### Calculated effective hole mass and effective electron mass of crystals of two elements

For 7 crystals of two elements, the table gives the effective hole mass and effective electron mass as PBEsol+D3(BJ) calculations in VASP yield them. The calculations play no part in the mean atomic mass, which the formula already gives.

| crystal | structure | hole mass (mₑ) | electron mass (mₑ) | mean atomic mass (u) |
|---|---|---|---|---|
| BN | wurtzite | 0.7 | 0.4 | 12.4 |
| CO2 | Pnma | 3.8 | 0.8 | 14.7 |
| Si3N4 | P6_3/m | 1.0 | 0.5 | 20.0 |
| Al2O3 | R-3c | 1.0 | 0.4 | 20.4 |
| BP | zinc blende | 0.3 | 0.3 | 20.9 |
| AlP | zinc blende | 0.3 | 0.3 | 29.0 |
| ZnS | wurtzite | 0.4 | 0.2 | 48.7 |

The table shows a tendency for the effective electron mass to increase along with the effective hole mass. One exception involves ZnS and BP. Although ZnS has the larger effective hole mass, with 0.4 mₑ against 0.3 mₑ, its effective electron mass of 0.2 mₑ is smaller than that of BP, 0.3 mₑ.